### Crystals of space group Cm that contain phosphorus: minimum direct gaps

For 9 crystals of space group Cm that contain phosphorus, minimum direct gaps were calculated with HSE06@PBE using GPAW 26.7.0. The results are tabulated below. All structures had been relaxed with PBEsol before these calculations. The mean atomic mass is derived from the formula rather than computed.

| crystal | mean atomic mass (u) | minimum direct gap (eV) |
|---|---|---|
| Al2GaAsP2 | 43.43 | 2.376 |
| Al6SbAs3P2 | 47.53 | 1.868 |
| Ga3InAsP3 | 61.48 | 1.787 |
| Ga8AsP7 | 53.10 | 1.554 |
| Ga3InAs2P2 | 66.97 | 1.513 |
| AlGa2P2N | 40.40 | 1.279 |
| HfGeSn2P4 | 76.55 | 1.242 |
| In6AsP5 | 76.56 | 1.195 |
| In2AsP | 83.88 | 0.762 |

A larger minimum direct gap generally goes with a lower mean atomic mass in this set. Against this tendency, Ga3InAsP3 has a larger minimum direct gap than AlGa2P2N (1.787 eV against 1.279 eV) and still a higher mean atomic mass (61.48 u against 40.40 u). Al2GaAsP2 has the largest minimum direct gap in the table, 2.376 eV. The smallest minimum direct gap, 0.762 eV, belongs to In2AsP.